Below are 7 films that contain vanadium with their surface energy and mean nearest-neighbour distance. All values are calculated: MEAM, run in LAMMPS 22 Jul 2025.

| crystal | crystal structure | film | surface energy (J/m²) | mean nearest-neighbour distance (Å) |
|---|---|---|---|---|
| VPd3(100) | I4/mmm | 5.7 Å | 2.181 | 2.6827 |
| V4Pd5(001) | I4/mmm | 7.4 Å | 2.323 | 2.6666 |
| VCo3(100) | I4/mmm | 6.9 Å | 2.362 | 2.3313 |
| VNi2(001) | Immm | 11.4 Å | 2.439 | 2.5245 |
| VPt3(100) | I4/mmm | 3.8 Å | 2.530 | 2.5867 |
| V8Pt(101) | I4/mmm | 11.4 Å | 2.694 | 2.5394 |
| VPt2(010) | Immm | 5.7 Å | 2.704 | 2.6703 |

VPd3(100) has the largest mean nearest-neighbour distance in the table, 2.6827 Å. VCo3(100) has the smallest, 2.3313 Å. The mean nearest-neighbour distance and the surface energy show no clear connection here. The mean nearest-neighbour distance hardly differs between VPd3(100) (2.6827 Å) and VPt2(010) (2.6703 Å). The surface energy does: 2.181 J/m² against 2.704 J/m².